This page collects the calculated maximum shift of a host atom and defect formation energy of 7 point defects in crystals that contain scandium, obtained with MACE-MPA-0 in MACE.

```
crystal     crystal structure                                      defect  max. shift of a host atom (Å)  defect formation energy (eV)
ScTaPb2O6                Amm2            O interstitial, cell of 31 atoms                            0.8                          0.70
Sc2Al3InN6               Amm2   N vacancy (site 5 of 6), cell of 23 atoms                            0.6                          2.34
Sc2AlGaN4                 I-4                Al vacancy, cell of 31 atoms                            0.3                          7.77
LiScO2               I4_1/amd                 O vacancy, cell of 31 atoms                            0.2                          6.99
YScAlN3                  C2/m  Sc vacancy (site 1 of 2), cell of 35 atoms                            0.2                          6.21
Sc2SO2               P6_3/mmc                 O vacancy, cell of 29 atoms                            0.2                          5.80
Sc3AlGaN5                I4mm         Sc-on-Al antisite, cell of 50 atoms                            0.1                         -2.37
```

The maximum shift of a host atom ranges from 0.1 Å for the Sc-on-Al antisite in Sc3AlGaN5 to 0.8 Å for the O interstitial in ScTaPb2O6. In this table, defect formation energy and maximum shift of a host atom show no clear relation. The defects are neutral, and their energies are for atoms exchanged with the pure elements.